Here we look at 9 bismuth-doped crystals that contain selenium. For each of them the table gives the change in volume per atom and distance to the site's neighbours, calculated with PBEsol in the unnamed code.

| crystal | crystal structure | defect | change in volume (%) | mean distance to neighbours (Å) |
|---|---|---|---|---|
| Pb2SeS | R-3m | Bi-doped, cell of 28 atoms | −0.22 | 2.91 |
| Ga4SnSb2Se | I-42m | Bi-doped, cell of 40 atoms | 0.55 | 2.71 |
| Cu2HgSnSe4 | I-42m | Bi-doped, cell of 40 atoms | 0.80 | 2.78 |
| BaScCuSe3 | Cmcm | Bi-doped, cell of 36 atoms | 1.24 | 2.61 |
| Cu2ZnSnSe4 | I-42m | Bi-doped, cell of 32 atoms | 1.65 | 2.68 |
| Ga2CuAsSe2 | I-4m2 | Bi-doped, cell of 30 atoms | 2.14 | 2.64 |
| PdSe | P4_2/m | Bi-doped, cell of 32 atoms | 2.49 | 2.80 |
| Ge3TeSeS | P3m1 | Bi-doped, cell of 24 atoms | 2.55 | 2.77 |
| BeSe | zinc blende | Bi-doped, cell of 54 atoms | 3.42 | 2.72 |

The distance to the site's neighbours ranges from 2.61 Å for Bi-doped BaScCuSe3 to 2.91 Å for Bi-doped Pb2SeS. For these crystals the change in volume per atom does not follow the distance to the site's neighbours in any clear way.